### Results for crystals of space group C2/m: mean nearest-neighbour distance and formation energy

For 8 crystals of space group C2/m, I calculated the mean nearest-neighbour distance and formation energy with PBEsol in the unnamed plane-wave code, and the results are in the table below. As for the mean atomic mass, that is taken from the formula rather than calculated.

```
crystal     mean nearest-neighbour distance (Å)  mean atomic mass (u)  formation energy (eV/atom)
Li3Al2GaO6                               1.9658                    20                     -2.5382
Si3SnO8                                  1.8055                    28                     -2.4301
YScGa6N8                                 2.0511                    42                     -0.5179
Co3IrSi8                                 2.3032                    49                     -0.5623
Co3PtSi8                                 2.2995                    50                     -0.5692
NbMo3N4                                  2.1588                    55                     -0.7509
ZrTaC2                                   2.2514                    74                     -0.8429
AlGaNi4Re2                               2.4952                    88                     -0.0223
```

Of all the crystals here, AlGaNi4Re2 has the largest mean nearest-neighbour distance (2.4952 Å) and Si3SnO8 the smallest (1.8055 Å). There is a tendency for a higher mean atomic mass to come with a larger mean nearest-neighbour distance. Against this, NbMo3N4 has a higher mean atomic mass than Co3IrSi8 (55 u against 49 u), while its mean nearest-neighbour distance is smaller: 2.1588 Å against 2.3032 Å.